This table brings together 14 crystals of three elements and their volume per atom and elastic constant C12. The numbers come from r2SCAN calculations run in VASP 6.6.1.

| crystal | volume per atom (Å³) | C12 (GPa) |
|---|---|---|
| BaAgAs (P6_3/mmc) | 27.811 | 35.43 |
| Cd2TeS (P3m1) | 30.193 | 39.20 |
| Cd2TeS (I-42d) | 29.964 | 43.18 |
| CdPbAs2 (I-42d) | 30.036 | 40.66 |
| CdAg2Au (Heusler) | 18.054 | 110.31 |
| Ga2PN (P-4m2) | 15.481 | 53.46 |
| NbCu3S4 (I-42m) | 18.668 | 75.27 |
| In6AsN5 (P31m) | 17.297 | 90.05 |
| Mg4AsBr5 (P-62m) | 28.809 | 33.61 |
| Y3InP4 (Pm-3m) | 22.717 | 36.73 |
| GaInSb2 (P3m1) | 32.061 | 30.39 |
| InAlSb2 (P-4m2) | 32.218 | 21.70 |
| CdCN2 (R-3m) | 13.316 | 62.40 |
| HfPbO3 (cubic perovskite) | 13.885 | 96.92 |

As a rule of thumb, the elastic constant C12 tends to be lower where the volume per atom is larger. There are exceptions. CdAg2Au goes against this: its volume per atom is larger than that of CdCN2 (18.054 Å³ against 13.316 Å³), yet its elastic constant C12 is higher (110.31 GPa against 62.40 GPa). Looking down the elastic constant C12 column, the largest value belongs to CdAg2Au (110.31 GPa) and the smallest to InAlSb2 (21.70 GPa).